# Crystals of space group I4_1md: density of states near the Fermi level, degree of spin polarisation near the Fermi level, net spin moment per atom and lattice parameter a

This section reports the density of states near the Fermi level, degree of spin polarisation near the Fermi level, net spin moment per atom and lattice parameter a of 8 crystals of space group I4_1md. The values were computed at the PBE level using VASP 6.6.1.

| crystal | DOS within 0.2 eV of the Fermi level (states/eV per atom) | degree of spin polarisation (%) | net moment per atom (μB) | a (Å) |
|---|---|---|---|---|
| TiSiN | 0.6 | 14 | 0.179 | 4.239 |
| FeMoB2 | 0.5 | 27 | 0.436 | 3.045 |
| MnMoB2 | 0.5 | 1 | 0.451 | 3.050 |
| CrFeB2 | 0.5 | 17 | 0.484 | 2.930 |
| LaFeSi | 1.2 | 43 | 0.542 | 4.209 |
| NdAlSi | 1.3 | 75 | 1.142 | 4.256 |
| NdAlGe | 1.4 | 76 | 1.157 | 4.313 |
| SmAlGe | 2.7 | 87 | 1.944 | 4.304 |

The degree of spin polarisation near the Fermi level ranges from 1 % for MnMoB2 to 87 % for SmAlGe. The table shows a tendency for the degree of spin polarisation near the Fermi level to grow as the net spin moment per atom grows. The tendency does not hold for MnMoB2 and TiSiN. Of the two, MnMoB2 has the larger net spin moment per atom, at 0.451 μB compared with 0.179 μB. Its degree of spin polarisation near the Fermi level, however, is lower: 1 % compared with 14 %. Among the 3 entries that contain aluminium, the mean degree of spin polarisation near the Fermi level is 79 %. Among the other entries, it is 20 %.